# Numerical results for crystals that contain arsenic: formation energy, mean nearest-neighbour distance and density

For 10 crystals that contain arsenic, the formation energy, mean nearest-neighbour distance and density were calculated with MACE-MPA-0, using MACE 0.3.16, and are listed below.

| crystal | formation energy (eV/atom) | mean nearest-neighbour distance (Å) | density (g/cm³) |
|---|---|---|---|
| Al3BSb2As2 (Pmm2) | −0.053 | 2.441 | 4.3 |
| CrFeAs (P4/nmm) | −0.057 | 2.434 | 7.7 |
| Al3SbAs2 (Cmcm) | −0.137 | 2.643 | 4.9 |
| AlGa2In2Sb2As3 (Cm) | −0.241 | 2.562 | 5.1 |
| Al6GaSbAs6 (R3m) | −0.410 | 2.485 | 3.9 |
| Al4Ga4As5P3 (Pm) | −0.455 | 2.422 | 3.9 |
| Ti2AlAs (Imm2) | −0.502 | 2.588 | 5.0 |
| CsMg4As2P (P4/mmm) | −0.633 | 2.805 | 3.2 |
| Ca3Li3SbAsP (P-6) | −0.982 | 2.852 | 3.1 |
| Ca8Bi3AsO2 (Amm2) | −1.593 | 2.687 | 4.7 |

In most cases, a higher formation energy goes with a smaller mean nearest-neighbour distance. Compared with Al4Ga4As5P3, Al3SbAs2 has a higher formation energy (−0.137 eV/atom against −0.455 eV/atom) but a mean nearest-neighbour distance that is larger (2.643 Å against 2.422 Å). This pair runs against the tendency. Ca3Li3SbAsP shows the largest mean nearest-neighbour distance in the table, 2.852 Å. The smallest mean nearest-neighbour distance, 2.422 Å, belongs to Al4Ga4As5P3.